Calculations with r2SCAN in the unnamed plane-wave code gave maximum atomic spin moment and work function for 14 films with (001) faces, as tabulated below. Before the calculations, each structure was relaxed with PBEsol.

```
crystal,crystal structure,film,max. spin moment of an atom (μB),work function (eV)
EuO(001),rock salt,9.9 Å,6.6,2.2
MnFeCo4(001),–,"8 Å, Mn at the surface",3.6,4.8
MnSe2(001),Pa-3,5.8 Å,3.4,4.8
FeCo(001),Imma,4.0 Å,3.0,4.8
Mn4Fe9Co2(001),–,"13 Å, Co at the surface",3.0,4.2
Fe2Si(001),I4/mmm,4.4 Å,2.4,4.5
CoRh(001),C2/m,3.9 Å,2.2,4.7
Co(001),fcc,13.9 Å,2.0,4.4
CoCu3(001),Cmcm,5.3 Å,2.0,4.6
Ni2Pt(001),Immm,11.6 Å,1.1,4.4
NiPd(001),C2/m,17.3 Å,1.0,4.7
Ni4Pd2Pt3(001),–,"12 Å, Pd at the surface",0.9,4.8
Na2LiNi3O6(001),P-1,18.6 Å,0.9,3.6
HfVO4(001),P2_1,5.0 Å,0.8,3.2
```

Work function does not follow maximum atomic spin moment in any clear way across this table. Maximum atomic spin moment is largest for EuO(001) (6.6 μB) and smallest for HfVO4(001) (0.8 μB). The 4 entries that contain nickel have an average maximum atomic spin moment of 1.0 μB, compared with 2.9 μB for all other entries.